### Point defects in crystals that contain bromine compared by substitution energy, change in volume per atom and maximum gap near the Fermi level

We calculated the substitution energy, change in volume per atom and maximum gap near the Fermi level of 6 point defects in crystals that contain bromine with PBE+D3(BJ) in GPAW, and the results are listed below.

| crystal | crystal structure | defect | substitution energy (eV) | change in volume (%) | max. gap near the Fermi level (eV) |
|---|---|---|---|---|---|
| SiPBr | Ima2 | Te-doped, cell of 30 atoms | 1.2 | -0.69 | 0.3 |
| CdHgBr4 | P-4m2 | Te-doped, +0.75% biaxial strain in the (001) plane, cell of 24 atoms | 1.7 | 0.28 | 0.8 |
| Al2Se2BrCl | Pmm2 | S-doped, −1.2% biaxial strain in the (001) plane, cell of 24 atoms | 1.3 | -0.10 | 1.1 |
| BiSBr | Pnma | Hf-doped, cell of 24 atoms | -1.6 | -3.14 | 1.6 |
| Cu2BrCl | P4_2cm | Ag-doped, cell of 32 atoms | -0.1 | 1.38 | 1.9 |
| MgBr2 | CdI2 type | Se-doped, −0.5% biaxial strain in the (0001) plane, cell of 27 atoms | 2.8 | -1.02 | 3.4 |

Knowing the maximum gap near the Fermi level of a crystal here tells you little about its change in volume per atom. No crystal here goes above the maximum gap near the Fermi level of Se-doped MgBr2, which is 3.4 eV, or below that of Te-doped SiPBr, which is 0.3 eV. These are neutral defects. The energies listed are for atoms exchanged with the pure elements.